### Minimum direct gap, effective hole mass and mean nearest-neighbour distance across crystals of space group Cm, as calculated

Using PBEsol as implemented in VASP 6.6.1, we computed the minimum direct gap, effective hole mass and mean nearest-neighbour distance of 18 crystals of space group Cm, and the table shows them side by side.

```
crystal,minimum direct gap (eV),hole mass (mₑ),mean nearest-neighbour distance (Å)
MgZnCd3Te5,1.010,0.206,2.731
K3Na3Cu6As4,0.741,0.509,2.676
Al4Ga2Sb5As,0.467,0.135,2.593
Al3In2Sb2As3,0.570,0.110,2.543
Ge2BiSbS5,0.277,0.319,2.538
Cd4HgS5,0.647,0.210,2.527
Zn5Te3Se2,1.020,0.194,2.518
Be3Cd4Te6Se,1.223,0.268,2.512
ZnCd3S4,1.214,0.344,2.424
Al2Ga2SbAsP2,0.505,0.187,2.409
Al4GaP5,1.934,0.318,2.365
Al6GaAs6N,0.613,0.209,2.296
NaLaZr2O6,3.635,1.453,2.126
Mg2Zn3O5,1.494,0.768,1.970
AlGa5In2N8,1.152,0.431,1.951
AlGa4BN6,2.487,0.566,1.801
YSc3B2N6,2.277,1.500,1.686
KLaC2O6,4.212,2.916,1.542
```

A larger effective hole mass generally goes with a larger minimum direct gap here, although individual crystals may not follow it. Ge2BiSbS5 and Zn5Te3Se2 do not fit the pattern. The effective hole mass of Ge2BiSbS5, 0.319 mₑ, is larger than that of Zn5Te3Se2, 0.194 mₑ, but its minimum direct gap is smaller: 0.277 eV versus 1.020 eV. Splitting the table helps: the 3 entries that contain oxygen average 3.114 eV in minimum direct gap, the remaining ones 1.076 eV.